The table below lists the elastic constant C13 and longitudinal speed of sound of 11 crystals that contain zinc, calculated with LDA in VASP 6.6.1.

```
crystal      structure  C13 (GPa)  longitudinal speed of sound (km/s)
Mg3ZnO4           R-3m      94.10                               8.517
ZnSiN2            P3m1     101.14                               8.203
Mg2ZnO3          P-3m1     100.23                               8.189
Ca2ZnO3          P-3m1      93.74                               7.027
MgZnO2            P3m1     111.33                               6.825
ScZnInO4           R3m     105.54                               6.595
ZnS           wurtzite      51.33                               5.569
Zn2SeS             R3m      47.33                               4.973
Zn3Cd2Se2S3        R3m      48.29                               4.535
MgZnSe2           P3m1      40.15                               4.453
ZnCdTe2            R3m      32.99                               3.545
```

In most cases, a crystal with a higher longitudinal speed of sound also has a higher elastic constant C13. Mg3ZnO4 and MgZnO2 run against this tendency. Mg3ZnO4 has the higher longitudinal speed of sound of the two (8.517 km/s against 6.825 km/s), yet its elastic constant C13 is lower (94.10 GPa against 111.33 GPa).

Taking the 5 crystals that contain oxygen as a group gives a mean longitudinal speed of sound of 7.431 km/s, compared with 5.213 km/s for the rest of the table. The longitudinal speed of sound ranges from 3.545 km/s for ZnCdTe2 to 8.517 km/s for Mg3ZnO4.